**Calculated distance to the site's neighbours, change in volume per atom and maximum gap near the Fermi level of point defects in crystals that contain chlorine**

We calculated the distance to the site's neighbours, change in volume per atom and maximum gap near the Fermi level of 8 point defects in crystals that contain chlorine with PBE, using SIESTA 5.4.2, and list them in the following table.

| crystal | crystal structure | defect | mean distance to neighbours (Å) | change in volume (%) | max. gap near the Fermi level (eV) |
|---|---|---|---|---|---|
| CdHClO | P6_3mc | P-doped, cell of 32 atoms | 1.4312 | 5.515 | 1.57 |
| Na3ClO | Pm-3m | 12.5% P | 2.5447 | 7.837 | 1.58 |
| KSn2Cl5 | I4/mcm | Rb-doped, cell of 32 atoms | 3.5025 | 1.119 | 2.93 |
| K5Br2Cl3 | C2/m | 11.1% S | 3.2644 | 0.486 | 3.43 |
| SrCl2 | fluorite | 25% Se | 3.1562 | 4.557 | 3.52 |
| NaLiCl2O8 | Amm2 | Se-doped, cell of 24 atoms | 1.7095 | 4.401 | 3.54 |
| K6BrCl5 | C2/m | 20% S | 3.2578 | 1.228 | 3.59 |
| Li3ClO | Pm-3m | Se-doped, cell of 40 atoms | 2.7538 | 1.068 | 4.33 |

The distance to the site's neighbours is usually smaller where the change in volume per atom is larger. Compared with Se-doped Li3ClO, K6BrCl5 with 20% S has a larger change in volume per atom (1.228 % versus 1.068 %) and yet a larger distance to the site's neighbours (3.2578 Å versus 2.7538 Å). The 4 crystals that contain oxygen have a mean distance to the site's neighbours of 2.1098 Å, the others one of 3.2952 Å. The distance to the site's neighbours is largest for Rb-doped KSn2Cl5, at 3.5025 Å, and smallest for P-doped CdHClO, at 1.4312 Å.